What follows is a table of 10 crystals of space group Pm-3m that contain nitrogen, each given with its maximum zone-centre phonon frequency without LO shift and lattice parameter a. None of these figures was measured: they come from calculations with PET-OMAD-S, carried out in UPET 0.3.1.

| crystal | max. phonon at Γ, no LO shift (cm⁻¹) | a (Å) |
|---|---|---|
| Lu3InN | 401.55 | 4.63 |
| Ca3BiN | 312.16 | 4.84 |
| Hf3InN4 | 494.30 | 4.55 |
| Sr3SbN | 244.59 | 5.13 |
| Sc3ZrN4 | 536.79 | 4.48 |
| Pb3BiN | 69.82 | 5.04 |
| Sc3HfN4 | 544.15 | 4.46 |
| GaCu3N | 507.13 | 3.92 |
| HfIn3N4 | 476.37 | 4.64 |
| Sc3TiN4 | 585.91 | 4.39 |

Where the lattice parameter a is larger, the maximum zone-centre phonon frequency without LO shift is generally lower. The tendency does not hold everywhere. For Sc3HfN4, the lattice parameter a is 4.46 Å, above the 3.92 Å of GaCu3N, but the maximum zone-centre phonon frequency without LO shift of Sc3HfN4, 544.15 cm⁻¹, is higher than that of GaCu3N, 507.13 cm⁻¹. Among these crystals, Sr3SbN has the largest lattice parameter a, at 5.13 Å, and GaCu3N the smallest, at 3.92 Å. The lattice parameter a shows no uniform trend in the series Sc3TiN4 4.39 Å, Sc3ZrN4 4.48 Å, Sc3HfN4 4.46 Å, even though only one element descends through its group.